Calculated longitudinal speed of sound, elastic constant C12, formation energy and volume per atom of crystals that contain germanium

So far I have finished 9 crystals that contain germanium. The table shows their longitudinal speed of sound, elastic constant C12, formation energy and volume per atom, all calculated with SevenNet-l3i5 in SevenNet.

\begin{tabular}{lrrrrr}
\hline
crystal & structure & longitudinal speed of sound (km/s) & C12 (GPa) & formation energy (eV/atom) & volume per atom (Å³) \\
\hline
Mg4SiGeO8 & P3m1 & 7.41 & 75 & -2.5171 & 11.088 \\
Si11Ge3 & R3m & 6.99 & 59 & 0.0118 & 21.102 \\
Nb3Co3Si2Ge & P-6 & 6.26 & 147 & -0.5858 & 13.864 \\
Ti3Co3Si2Ge & P-62m & 6.25 & 108 & -0.7518 & 13.193 \\
ZnCdGeSnO6 & R3 & 5.51 & 138 & -1.4595 & 11.918 \\
GeO2 & P3\_221 & 4.27 & 21 & -1.6145 & 14.408 \\
Sr6SiGeO2 & P4/mmm & 4.09 & 21 & -1.3579 & 26.237 \\
SiGeSn2 & R3m & 4.01 & 40 & 0.1248 & 28.119 \\
CsRbGeF6 & P3m1 & 2.41 & 13 & -2.8004 & 18.896 \\
\hline
\end{tabular}

As far as I can see, the elastic constant C12 tends to follow the longitudinal speed of sound: where the longitudinal speed of sound is higher, the elastic constant C12 is usually higher too. I note an exception in Si11Ge3 compared with ZnCdGeSnO6: its longitudinal speed of sound is higher (6.99 km/s versus 5.51 km/s), while its elastic constant C12 is lower (59 GPa versus 138 GPa).